The table below collects the shear modulus, band gap and transverse speed of sound for 15 crystals that contain zinc. Every value comes from a PBEsol calculation carried out in the unnamed code.

```
crystal      structure  shear modulus (GPa)  band gap (eV)  transverse speed of sound (km/s)
ZnGeN2             R3m                79.39            0.0                               3.6
MgZn4O5           C2/m                76.44            1.4                               3.5
ZnAlNO          Pca2_1                75.67            2.2                               4.1
Zn3CdO4          Pm-3m                59.51            0.0                               2.9
MgZnBi4O12          Pm                48.89            0.2                               2.5
BaZnO2            Cmcm                47.57            2.3                               2.7
Zn2SiGeAs4         I-4                42.20            0.6                               2.9
ZnCdCu2O4       P4/mmm                41.51            0.0                               2.4
ZnCuAgPt          Pmm2                37.32            0.0                               1.7
ZnF2            rutile                35.81            3.5                               2.7
Zn6TeSe3S2          P2                34.88            0.5                               2.5
MgZnSe2            R3m                19.87            1.6                               2.2
MgZnAlCuTe4        I-4                19.85            1.3                               2.0
ZnHg4S5          I-4m2                18.16            0.0                               1.6
MgZn5Te6         P-31m                10.50            0.0                               1.3
```

The shear modulus ranges from 10.50 GPa for MgZn5Te6 up to 79.39 GPa for ZnGeN2. A higher transverse speed of sound mostly goes together with a higher shear modulus in this set, with some exceptions. One departure from this trend is Zn2SiGeAs4: its transverse speed of sound of 2.9 km/s is higher than that of MgZnBi4O12 (2.5 km/s), yet its shear modulus, 42.20 GPa, is lower than the 48.89 GPa of MgZnBi4O12. Averaged over the 3 crystals that contain tellurium, the shear modulus is 21.74 GPa. For the remaining crystals the mean is 48.53 GPa.

Measured band gaps are usually larger than those calculated with PBEsol.